Sheets that contain iodine: band gap and ionisation energy

The band gap and ionisation energy in this table come from LDA calculations in GPAW and cover 8 sheets that contain iodine. Structure relaxation was done earlier with r2SCAN+D3(BJ), and I kept those structures here.

| crystal | form | band gap (eV) | ionisation energy (eV) |
|---|---|---|---|
| Mg4I5Br3 | single layer | 3.8 | 6.74 |
| MgI2 | 4 layers | 3.7 | 6.68 |
| BiI3 | 2 layers | 2.4 | 6.64 |
| PbI2 | single layer | 2.4 | 6.57 |
| YSbI6 | single layer | 2.7 | 6.28 |
| HgI2 | 5 layers | 1.1 | 6.16 |
| ZrIN | 2 layers | 1.2 | 6.05 |
| SbAsI6 | single layer | 2.0 | 6.00 |

The highest ionisation energy in the table belongs to Mg4I5Br3 (6.74 eV), the lowest to SbAsI6 (6.00 eV). I see a general tendency for a higher ionisation energy to go with a larger band gap. HgI2 does not fit the trend. Compared with SbAsI6, its ionisation energy is higher (6.16 eV against 6.00 eV), while its band gap is smaller (1.1 eV against 2.0 eV).